## Mean nearest-neighbour distance, elastic constant C12 and band gap for crystals that contain magnesium

Listed below are 14 crystals that contain magnesium with their mean nearest-neighbour distance, elastic constant C12 and band gap, all calculated with PBE in the unnamed code.

```json
[
  {"crystal": "MgTiO3 (R-3)", "mean nearest-neighbour distance (Å)": 1.911, "C12 (GPa)": 131.23, "band gap (eV)": 3.586},
  {"crystal": "MgGeSn2O6 (R3)", "mean nearest-neighbour distance (Å)": 2.093, "C12 (GPa)": 130.72, "band gap (eV)": 1.945},
  {"crystal": "MgMnO3 (R-3)", "mean nearest-neighbour distance (Å)": 1.929, "C12 (GPa)": 121.45, "band gap (eV)": 1.532},
  {"crystal": "MgBe3O4 (P3m1)", "mean nearest-neighbour distance (Å)": 1.665, "C12 (GPa)": 101.67, "band gap (eV)": 4.685},
  {"crystal": "Mg4Si3SnN8 (R3m)", "mean nearest-neighbour distance (Å)": 1.835, "C12 (GPa)": 87.39, "band gap (eV)": 0.853},
  {"crystal": "MgSnN2 (R3m)", "mean nearest-neighbour distance (Å)": 2.065, "C12 (GPa)": 80.75, "band gap (eV)": 0.000},
  {"crystal": "Mg4SiSn3P8 (P3m1)", "mean nearest-neighbour distance (Å)": 2.419, "C12 (GPa)": 46.73, "band gap (eV)": 0.000},
  {"crystal": "MgHgS2 (P4/mmm)", "mean nearest-neighbour distance (Å)": 2.713, "C12 (GPa)": 42.46, "band gap (eV)": 0.000},
  {"crystal": "Mg2PbP2 (P-4m2)", "mean nearest-neighbour distance (Å)": 2.716, "C12 (GPa)": 41.43, "band gap (eV)": 0.000},
  {"crystal": "Mg2Zn4Se5S (P3m1)", "mean nearest-neighbour distance (Å)": 2.476, "C12 (GPa)": 39.88, "band gap (eV)": 1.480},
  {"crystal": "BaMg4Si3 (P4/mmm)", "mean nearest-neighbour distance (Å)": 2.776, "C12 (GPa)": 23.57, "band gap (eV)": 0.000},
  {"crystal": "Mg6Zn2BN (P4/mmm)", "mean nearest-neighbour distance (Å)": 2.360, "C12 (GPa)": 22.04, "band gap (eV)": 0.000},
  {"crystal": "MgZn2CdTe4 (P-4m2)", "mean nearest-neighbour distance (Å)": 2.729, "C12 (GPa)": 18.61, "band gap (eV)": 1.086},
  {"crystal": "MgZn2HgTe4 (P-4m2)", "mean nearest-neighbour distance (Å)": 2.730, "C12 (GPa)": 18.59, "band gap (eV)": 0.653}
]
```

As a rule, though not always, the entries with a larger mean nearest-neighbour distance show a lower elastic constant C12. MgGeSn2O6 and Mg4Si3SnN8 run against this tendency: MgGeSn2O6 has the larger mean nearest-neighbour distance of the two (2.093 Å against 1.835 Å), yet its elastic constant C12 is higher (130.72 GPa against 87.39 GPa).